Point defects in crystals that contain platinum compared by density of states near the Fermi level and defect formation energy

Here we compare density of states near the Fermi level and defect formation energy for 16 point defects in crystals that contain platinum. The values come from calculations with PBEsol, run in VASP 6.6.1.

| crystal | crystal structure | defect | DOS within 0.4 eV of the Fermi level (states/eV per atom) | defect formation energy (eV) |
|---|---|---|---|---|
| Pt5Rh3 | I4/mmm | Pt vacancy (next to 8 Pt and 4 Rh), −0.5% biaxial strain in the (001) plane, cell of 31 atoms | 1.52 | 1.095 |
| PtIrMo6 | Pm-3 | Ir-on-Pt antisite, cell of 32 atoms | 1.07 | 0.023 |
| FeNiPt2 | P4/mmm | Ni vacancy, cell of 31 atoms | 0.96 | 1.601 |
| AlPtMo6 | Pm-3 | Pt-on-Al antisite, cell of 32 atoms | 0.74 | 0.669 |
| NiPtMo | Imm2 | Pt-on-Ni antisite, cell of 27 atoms | 0.65 | -0.188 |
| LiMgPt4 | P-6 | Mg-on-Pt antisite (next to 2 Li, 2 Mg and 8 Pt), cell of 36 atoms | 0.52 | -0.552 |
| ZrPtSi2 | Pmc2_1 | Zr vacancy, cell of 31 atoms | 0.45 | 2.386 |
| Al10Co3PtRh | Pm | Co vacancy (next to 8 Al, 1 Co and 1 Rh), cell of 29 atoms | 0.43 | 1.956 |
| BaPtSb | P-6m2 | Sb interstitial, cell of 25 atoms | 0.42 | 1.400 |
| Al4CuPt | I422 | Cu vacancy, cell of 23 atoms | 0.40 | 1.080 |
| Sr2Cd5Pt5 | Amm2 | Sr vacancy, cell of 35 atoms | 0.39 | 2.659 |
| In4AuPt | R-3m | Au-on-Pt antisite, cell of 24 atoms | 0.35 | 0.727 |
| ZnAgPt2 | Pmmm | H interstitial, +1% biaxial strain in the (100) plane, cell of 33 atoms | 0.34 | -0.141 |
| Ni2PtIrSi4 | Pm | Ni interstitial, cell of 33 atoms | 0.26 | 0.430 |
| PdPtSiGe | Pmn2_1 | Pt-on-Ge antisite, cell of 32 atoms | 0.26 | 0.507 |
| Pt2Si | P-62m | Si-on-Pt antisite (4-fold site), cell of 27 atoms | 0.26 | 4.257 |

Of the crystals listed, 4 contain silicon. On average their density of states near the Fermi level is 0.31 states/eV per atom, against 0.65 states/eV per atom for the rest. Density of states near the Fermi level and defect formation energy do not follow each other in any clear way in this set.